### Table of crystals of space group P4/mmm that contain selenium with volume per atom and density

The table holds 10 crystals of space group P4/mmm that contain selenium. It lists their volume per atom and density. UPET was used to compute these with PET-OMAD-S. The mean atomic mass does not come from the calculations. The formula fixes it.

```
crystal   mean atomic mass (u)  volume per atom (Å³)  density (g/cm³)
Na4SeS                    33.8                 24.47              2.3
Mg2SeS                    39.9                 18.82              3.5
Ca2SeS                    47.8                 23.80              3.3
K4TeSe                    60.5                 40.31              2.5
Sr2SeS                    71.6                 28.23              4.2
Ca2TeSe                   71.7                 28.35              4.2
Ba2SeS                    96.4                 33.64              4.8
SrPbSe2                  113.2                 29.14              6.5
SnPbTeSe                 133.1                 29.96              7.4
HgPtTeSe                 150.6                 21.82             11.5
```

The density ranges from 2.3 g/cm³ to 11.5 g/cm³. The low end is Na4SeS. The high end is HgPtTeSe. Crystals with a higher mean atomic mass mostly have a higher density as well. This is a tendency, not a strict rule.

K4TeSe and Mg2SeS go against this tendency. K4TeSe has the higher mean atomic mass, 60.5 u against 39.9 u. Yet its density is lower, 2.5 g/cm³ against 3.5 g/cm³. Compare K4TeSe with Mg2SeS. Each atom of K4TeSe occupies 40.31 Å³. Each atom of Mg2SeS occupies 18.82 Å³. This difference more than makes up for the heavier atoms of K4TeSe. It is the reason K4TeSe is less dense.